**Calculated Poisson's ratio, density and lattice parameter a of crystals of space group R3m**

This section reports calculated Poisson's ratio, density and lattice parameter a for 8 crystals of space group R3m. All values were obtained with PBE+D3(BJ) as implemented in VASP 6.6.1.

| crystal | Poisson's ratio | density (g/cm³) | a (Å) |
|---|---|---|---|
| InS | 0.2590 | 4.658 | 3.880 |
| NiICl | 0.2698 | 5.138 | 3.706 |
| Sc2Te2Se | 0.2478 | 5.230 | 3.999 |
| Ga2TeSe | 0.2499 | 5.288 | 3.938 |
| GaInTe2 | 0.2403 | 5.622 | 4.198 |
| BiPTe2S | 0.2533 | 6.726 | 3.996 |
| BiAsTe2S | 0.2347 | 6.934 | 4.073 |
| BiSbTe2S | 0.2511 | 6.978 | 4.197 |

The highest Poisson's ratio in the table belongs to NiICl (0.2698), the lowest to BiAsTe2S (0.2347). There is a general tendency for the lattice parameter a to be smaller in crystals with a higher Poisson's ratio. The tendency does not hold for BiSbTe2S and Sc2Te2Se: with 0.2511 the Poisson's ratio of BiSbTe2S is higher than the 0.2478 of Sc2Te2Se, while the lattice parameter a of BiSbTe2S, 4.197 Å, is larger than that of Sc2Te2Se, 3.999 Å. The Poisson's ratio does not follow a monotonic course in the series BiPTe2S 0.2533, BiAsTe2S 0.2347, BiSbTe2S 0.2511, even though only one element varies, down a group of the periodic table.

Calculations of this kind do not establish whether all of these crystals can be synthesised, and some of them exist only on paper.